### Computed values of volume per atom and density for crystals that contain antimony

For this report I calculated the volume per atom and density of 7 crystals that contain antimony with r2SCAN, using VASP 6.6.1, and the results are collected in the table. Unlike the other columns, the mean atomic mass comes from the formula and not from the calculations.

```
crystal           volume per atom (Å³)  density (g/cm³)  mean atomic mass (u)
NbSbTe4 (Imma)                    33.1            6.071                   121
AgSbO3 (R-3c)                     11.9            7.740                    56
Sn2SbCl (P-6m2)                   30.6            5.356                    99
In2SbP (R3m)                      30.3            5.237                    96
AlIn3Sb2P2 (R3m)                  28.8            4.872                    85
LiLaCdSb2 (Pmmm)                  26.3            6.329                   100
Nb6AlSb (Pm-3)                    17.9            8.178                    88
```

As far as I can see, the mean atomic mass tends to be higher where the volume per atom is larger, with some exceptions. For In2SbP and LiLaCdSb2, the relation is reversed. The volume per atom of In2SbP is larger (30.3 Å³ against 26.3 Å³), but its mean atomic mass is lower (96 u against 100 u). I found the largest volume per atom for NbSbTe4, at 33.1 Å³, while the smallest belongs to AgSbO3, at 11.9 Å³.